This table gives density and mean nearest-neighbour distance for 10 crystals of three elements, all values calculated with SevenNet-l3i5 in SevenNet 0.13.0.

| crystal | structure | density (g/cm³) | mean nearest-neighbour distance (Å) |
|---|---|---|---|
| ZrWC2 | P-6m2 | 10.3 | 2.2706 |
| NiCu2Sn | Heusler | 9.1 | 2.6239 |
| PdPtTe4 | C2/m | 8.7 | 2.7233 |
| TlPt2S3 | P-3m1 | 8.2 | 2.4944 |
| LaTaO4 | P2_1/c | 7.3 | 2.0500 |
| Zr3Cu4Si2 | P-62m | 6.9 | 2.5190 |
| CdHg3S4 | R3m | 6.5 | 2.5911 |
| NaCuO2 | P4/mmm | 4.2 | 2.0252 |
| ZrHf2O6 | C222 | 3.9 | 1.9559 |
| Ca5S4O | I4/mmm | 2.6 | 2.6513 |

The density of these crystals shows no clear dependence on their mean nearest-neighbour distance. The mean nearest-neighbour distance ranges from 1.9559 Å for ZrHf2O6 to 2.7233 Å for PdPtTe4.